Calculated values of density of states near the Fermi level and outward shift of the neighbours for 17 nitrogen vacancies follow. All runs used PBE in VASP 6.6.1.

```
crystal     crystal structure                                                     defect  DOS within 0.4 eV of the Fermi level (states/eV per atom)  mean outward shift of neighbours (Å)
WN                   wurtzite                                N vacancy, cell of 35 atoms                                                        0.7                                 −0.11
Ti3Al2MoN2               P3m1        N vacancy (next to 3 Mo and 3 Ti), cell of 31 atoms                                                        0.5                                 −0.03
Hf3NbN4                 Pm-3m        N vacancy (next to 4 Hf and 2 Nb), cell of 31 atoms                                                        0.4                                 −0.03
Ga2PN                    P3m1                                N vacancy, cell of 35 atoms                                                        0.1                                 −0.02
TaN                 NiAs type                                N vacancy, cell of 35 atoms                                                        0.2                                 −0.01
TaNbCN                    R3m                                N vacancy, cell of 27 atoms                                                        0.3                                 −0.01
Ta2N                    P-31m                  N vacancy (site 1 of 2), cell of 26 atoms                                                        0.5                                  0.00
Ta2NbN3                 P-6m2        N vacancy (next to 3 Nb and 3 Ta), cell of 23 atoms                                                        0.3                                  0.01
NbV2N3                  P-6m2         N vacancy (next to 3 Nb and 3 V), cell of 23 atoms                                                        0.4                                  0.02
Hf4AlN3              P6_3/mmc                  N vacancy (site 2 of 2), cell of 47 atoms                                                        0.3                                  0.03
TaMoN2               P6_3/mmc                                N vacancy, cell of 31 atoms                                                        0.3                                  0.04
Zr2Hf3N5                 C2/m        N vacancy (next to 3 Hf and 3 Zr), cell of 29 atoms                                                        0.3                                  0.04
ZrHfTi2N4               I-4m2  N vacancy (next to 1 Hf, 3 Ti and 2 Zr), cell of 31 atoms                                                        0.4                                  0.05
HfTiN2                   Cmmm                  N vacancy (site 1 of 4), cell of 23 atoms                                                        0.4                                  0.07
ScN                 rock salt                                N vacancy, cell of 31 atoms                                                        0.1                                  0.07
ZrTiN2                   R-3m                                N vacancy, cell of 27 atoms                                                        0.4                                  0.09
HfTi4N5                  C2/m                 N vacancy (next to 6 Ti), cell of 29 atoms                                                        0.4                                  0.11
```

Knowing the density of states near the Fermi level of a crystal in this table says little about its outward shift of the neighbours. The outward shift of the neighbours is largest for the N vacancy in HfTi4N5 (0.11 Å) and smallest for the N vacancy in WN (−0.11 Å).